Maximum shift of a host atom, outward shift of the neighbours and density of states near the Fermi level in point defects in crystals that contain titanium

This table gives calculated values of the maximum shift of a host atom, outward shift of the neighbours and density of states near the Fermi level for 10 point defects in crystals that contain titanium. The calculations were carried out with PBEsol in GPAW 26.7.0.

```
crystal    crystal structure                                                                         defect  max. shift of a host atom (Å)  mean outward shift of neighbours (Å)  DOS within 0.4 eV of the Fermi level (states/eV per atom)
Ti2C                   Fd-3m                                                   Ti vacancy, cell of 23 atoms                           0.06                                  0.06                                                       0.71
Ti3Be2Ga               P-3m1                                            Ga-on-Be antisite, cell of 36 atoms                           0.65                                  0.04                                                       0.72
TiGa3                 I4/mmm                                     Ga vacancy (site 2 of 2), cell of 35 atoms                           0.09                                 −0.04                                                       0.47
Ti2GaAs3               P-6m2                                            Ti-on-Ga antisite, cell of 24 atoms                           0.14                                 −0.07                                                       0.71
Ti4AlInC2              P-6m2  Ti-on-In antisite, −1.5% biaxial strain in the (0001) plane, cell of 32 atoms                           0.03                                 −0.01                                                       0.55
TiRu               CsCl type                                                   Ru vacancy, cell of 31 atoms                           0.06                                 −0.06                                                       0.39
Ti3NbCo8               P-4m2                          Ti vacancy (next to 12 Co and 4 Ti), cell of 23 atoms                           0.29                                 −0.03                                                       1.43
Ti2SiGe                 Pmmm                                            Si-on-Ge antisite, cell of 32 atoms                           0.08                                 −0.03                                                       0.64
HfTiSi2               Pmc2_1                                                   Ti vacancy, cell of 31 atoms                           0.09                                 −0.05                                                       0.42
TiTaNbC3                P3m1                                            Ti-on-Nb antisite, cell of 24 atoms                           0.02                                 −0.02                                                       0.31
```

In general, the maximum shift of a host atom is larger where the density of states near the Fermi level is higher, with some exceptions. Not every pair follows this rule. With 0.71 states/eV per atom against 0.47 states/eV per atom, the Ti vacancy in Ti2C has a higher density of states near the Fermi level than the Ga vacancy in TiGa3, but its maximum shift of a host atom is smaller: 0.06 Å compared with 0.09 Å. Another case that runs against the tendency involves the Ti-on-In antisite in Ti4AlInC2 and the Ti vacancy in HfTiSi2. The density of states near the Fermi level is higher for the Ti-on-In antisite in Ti4AlInC2, at 0.55 states/eV per atom, than for the Ti vacancy in HfTiSi2, at 0.42 states/eV per atom, whereas the maximum shift of a host atom is smaller for the Ti-on-In antisite in Ti4AlInC2 (0.03 Å) than for the Ti vacancy in HfTiSi2 (0.09 Å). Among the crystals in the table, the Ga-on-Be antisite in Ti3Be2Ga has the largest maximum shift of a host atom, at 0.65 Å, and the Ti-on-Nb antisite in TiTaNbC3 the smallest, at 0.02 Å. The 3 crystals that contain gallium have a mean maximum shift of a host atom of 0.29 Å, compared with 0.09 Å for the others.